For 11 crystals that contain gallium, the volume per atom and minimum direct gap were calculated with PBEsol in VASP and collected in the table below. The column of mean atomic mass was derived from the chemical formula alone and was not calculated.

| crystal | structure | volume per atom (Å³) | mean atomic mass (u) | minimum direct gap (eV) |
|---|---|---|---|---|
| Al4GaInSb6 | P3m1 | 30.0 | 85 | 0.2 |
| AlGa3In2As6 | Cm | 24.5 | 76 | 0.2 |
| Al2GaSbAs2 | Imm2 | 24.8 | 66 | 1.0 |
| Ga5As3P2 | Cm | 21.6 | 64 | 0.9 |
| TaGaO4 | C2/m | 12.5 | 52 | 4.3 |
| Ga3InCu4O8 | P-3m1 | 11.6 | 44 | 1.1 |
| YGaO3 | R32 | 12.0 | 41 | 3.3 |
| Al2Ga3InN6 | R3 | 11.7 | 38 | 2.0 |
| ScGa2N3 | Immm | 10.1 | 38 | 1.7 |
| Sc3Al3Ga2N8 | P3m1 | 12.1 | 29 | 2.7 |
| GaPO4 | P3_121 | 13.0 | 27 | 4.7 |

Where the volume per atom was larger, the mean atomic mass was mostly higher too. An example that did not follow was GaPO4 against Ga3InCu4O8. The volume per atom was 13.0 Å³ for GaPO4 and 11.6 Å³ for Ga3InCu4O8, yet the mean atomic mass of GaPO4 (27 u) was lower than that of Ga3InCu4O8 (44 u). Averaged over the 3 crystals that contain arsenic, the volume per atom was 23.6 Å³. For the remaining crystals the mean was 14.1 Å³.